# Germanium-doped crystals: calculated change in volume per atom and distance to the site's neighbours

We calculated the change in volume per atom and distance to the site's neighbours of 12 germanium-doped crystals at the r2SCAN+SOC level with the unnamed plane-wave code. The values are listed in the table below.

| crystal | crystal structure | defect | change in volume (%) | mean distance to neighbours (Å) |
|---|---|---|---|---|
| TiC | rock salt | Ge-doped, cell of 54 atoms | 2.3 | 2.355 |
| TiFe4Si3 | P4/mmm | Ge-doped, cell of 32 atoms | 0.8 | 2.403 |
| Ti3WSi8 | Amm2 | Ge-doped, cell of 36 atoms | 0.7 | 2.538 |
| Cu2HgSiTe4 | I-42m | Ge-doped, cell of 40 atoms | 0.5 | 2.639 |
| AlPt | P2_13 | Ge-doped, cell of 32 atoms | 0.4 | 2.614 |
| AlCo | CsCl type | Ge-doped, cell of 32 atoms | 0.1 | 2.425 |
| CuSbS2 | Pnma | Ge-doped, cell of 32 atoms | 0.1 | 2.512 |
| TiAlCu2 | Heusler | Ge-doped, cell of 32 atoms | 0.0 | 2.622 |
| InPt7 | Fm-3m | Ge-doped, cell of 32 atoms | -0.7 | 2.778 |
| La3Au3Bi4 | I-43d | Ge-doped, cell of 40 atoms | -0.8 | 2.660 |
| ScInPdPt | F-43m | Ge-doped, cell of 32 atoms | -1.0 | 2.738 |
| SnTe | rock salt | Ge-doped, cell of 32 atoms | -2.7 | 2.916 |

Across the table, the change in volume per atom is largest for Ge-doped TiC (2.3 %) and smallest for Ge-doped SnTe (-2.7 %). On the whole, the change in volume per atom tends to be smaller where the distance to the site's neighbours is larger. Ge-doped Cu2HgSiTe4 and Ge-doped AlCo provide a counterexample. The distance to the site's neighbours of Ge-doped Cu2HgSiTe4 is larger (2.639 Å against 2.425 Å), but the change in volume per atom of Ge-doped Cu2HgSiTe4 is larger (0.5 % against 0.1 %). Of the crystals listed, 4 contain titanium. Their change in volume per atom averages 0.9 %, whereas the remaining crystals average -0.5 %.